## Maximum shift of a host atom and outward shift of the neighbours in point defects in crystals that contain aluminium

Below are 13 point defects in crystals that contain aluminium. For each, the table gives maximum shift of a host atom and outward shift of the neighbours, calculated with PET-MAD-S 1.6 in UPET.

```
crystal     crystal structure                                                                  defect  max. shift of a host atom (Å)  mean outward shift of neighbours (Å)
Al3In2As4P               Imm2                              As vacancy (site 1 of 4), cell of 29 atoms                           0.58                                 -0.12
AlGa3P4                  Pmm2                        P-on-Ga antisite (site 2 of 2), cell of 32 atoms                           0.10                                 -0.09
Al3Ga4Sb7                  Cm                              Sb vacancy (site 4 of 7), cell of 41 atoms                           0.81                                 -0.05
TiNb2AlC2                P3m1                              Nb vacancy (site 1 of 4), cell of 47 atoms                           0.07                                 -0.02
Al6Fe                    Cmcm                                            Fe vacancy, cell of 27 atoms                           0.19                                 -0.01
Al3Sn                  I4/mmm                              Al vacancy (site 1 of 2), cell of 31 atoms                           0.25                                 -0.01
TiAlRu2                P4/mmm                                            Ru vacancy, cell of 31 atoms                           0.02                                  0.00
Al2GaInSe6                 Pm                              Se vacancy (site 5 of 6), cell of 29 atoms                           0.86                                  0.02
Al4CuRu                P4/mmm  Cu vacancy, +0.75% biaxial strain in the (001) plane, cell of 23 atoms                           0.05                                  0.05
YScAlN3                  P3m1                                            Sc vacancy, cell of 23 atoms                           0.15                                  0.11
Al6Cu2Ru                P-3m1                                     Al-on-Ru antisite, cell of 36 atoms                           0.13                                  0.12
AlGaIn2Sb4              P-4m2                                     In-on-Ga antisite, cell of 32 atoms                           0.13                                  0.12
ZrHf5Al2N2                 Cm                              Hf vacancy (site 2 of 5), cell of 29 atoms                           0.15                                  0.14
```

Knowing the maximum shift of a host atom of a crystal here does not help predict its outward shift of the neighbours. A mean maximum shift of a host atom of 0.52 Å holds for the 3 crystals that contain indium. The remaining crystals average 0.19 Å. At the top of the range is the Se vacancy in Al2GaInSe6, with the largest maximum shift of a host atom: 0.86 Å. At the bottom is the Ru vacancy in TiAlRu2, with 0.02 Å.